### How crystals that contain sulfur compare in minimum direct gaps

For 15 crystals that contain sulfur, we calculate the minimum direct gaps with LDA, running the calculations in SIESTA 5.4.2, and collect the results in the table below. Before these calculations, PBE+D3(BJ) relaxes the crystal structures. Unlike the other columns, the mean atomic mass needs no calculation beyond the formula itself. Such calculations cannot tell whether all of these crystals can be made. A few of them exist only on paper.

```
crystal     structure  mean atomic mass (u)  minimum direct gap (eV)
WS2          P6_3/mmc                  82.7                      1.9
YInSe2S           R3m                  78.7                      1.6
Mo2SeS3            Cm                  61.2                      1.4
WMo3S8           Pmm2                  60.7                      1.4
W2SeS3         P2_1/m                  90.5                      1.3
NbSeSBr2          P-1                  72.7                      1.3
W3MoSe4S4        P3m1                  91.0                      1.1
Zr2HfTiS8        Amm2                  55.4                      1.0
Mo4Se3S5         P3m1                  65.1                      1.0
Mo3Se2S4           P1                  63.8                      0.9
ZrSnSe3S         P3m1                  79.8                      0.9
HfSn3Se6S2       P3m1                  89.4                      0.8
Y4Te3S3           R3m                  83.5                      0.8
W2Mo2Se3S5       P3m1                  79.7                      0.7
ZrSeS          P2_1/m                  67.4                      0.5
```

Knowing the mean atomic mass of a crystal here tells us little about its minimum direct gap. On average, the minimum direct gap comes to 0.8 eV for the 3 crystals that contain zirconium and to 1.2 eV for the rest.